Calculated ionisation energy and surface energy of films with (110) faces that contain nitrogen

Using VASP 6.6.1, I obtained the ionisation energy and surface energy of 14 films with (110) faces that contain nitrogen at the r2SCAN level. These calculated values are listed in the table.

```
crystal	crystal structure	film	ionisation energy (eV)	surface energy (J/m²)
BN(110)	zinc blende	15.3 Å	6.9	2.96
NbN(110)	I4_1md	7.1 Å	2.8	2.96
Al2InN3(110)	Cmc2_1	4.9 Å	5.1	2.13
GaN(110)	zinc blende	9.5 Å	5.9	2.04
LiSi2N3(110)	Cmc2_1	9.2 Å	5.7	1.88
ScN(110)	zinc blende	6.8 Å	3.7	1.72
CuSi2N3(110)	Cmc2_1	9.5 Å	4.6	1.67
InN(110)	zinc blende	8.9 Å	5.3	1.53
Ge2N2O(110)	Cmc2_1	19.7 Å	6.8	1.51
TaNO(110)	P2_1/c	3.5 Å	5.9	1.48
Sc4InN5(110)	I4/mmm	6.8 Å	3.9	1.25
Ca2AuN(110)	Cmcm	10.3 Å	2.5	1.12
Mg3BN3(110)	P4/mmm	8.7 Å	3.9	0.83
H4BrN(110)	P-43m	8.4 Å	5.8	0.21
```

The crystals BN(110) and Ge2N2O(110) have nearly the same ionisation energy, 6.9 eV and 6.8 eV, yet their surface energies differ clearly, 2.96 J/m² against 1.51 J/m². In this table I find no clear relation between the ionisation energy and the surface energy.